The following table gives calculated values of formation energy and mean nearest-neighbour distance for 7 crystals of space group P-62m. All calculations used PBE and were run in GPAW.

```json
[
  {"crystal": "KO", "formation energy (eV/atom)": -1.023, "mean nearest-neighbour distance (Å)": 2.102},
  {"crystal": "Hf3P2Se3", "formation energy (eV/atom)": -0.895, "mean nearest-neighbour distance (Å)": 2.643},
  {"crystal": "ZrCuP", "formation energy (eV/atom)": -0.796, "mean nearest-neighbour distance (Å)": 2.517},
  {"crystal": "YAlNi", "formation energy (eV/atom)": -0.614, "mean nearest-neighbour distance (Å)": 2.696},
  {"crystal": "Hf6FeSb2", "formation energy (eV/atom)": -0.443, "mean nearest-neighbour distance (Å)": 2.805},
  {"crystal": "GaAg2", "formation energy (eV/atom)": -0.064, "mean nearest-neighbour distance (Å)": 2.762},
  {"crystal": "RuRe5", "formation energy (eV/atom)": -0.029, "mean nearest-neighbour distance (Å)": 2.729}
]
```

The formation energy is highest for RuRe5 and lowest for KO, at −0.029 eV/atom and −1.023 eV/atom respectively. As a rule, though not without exception, a crystal with a larger mean nearest-neighbour distance also has a higher formation energy. The trend does not hold for every pair. Hf6FeSb2 has the larger mean nearest-neighbour distance (2.805 Å against 2.729 Å), yet its formation energy is lower than that of RuRe5 (−0.443 eV/atom against −0.029 eV/atom).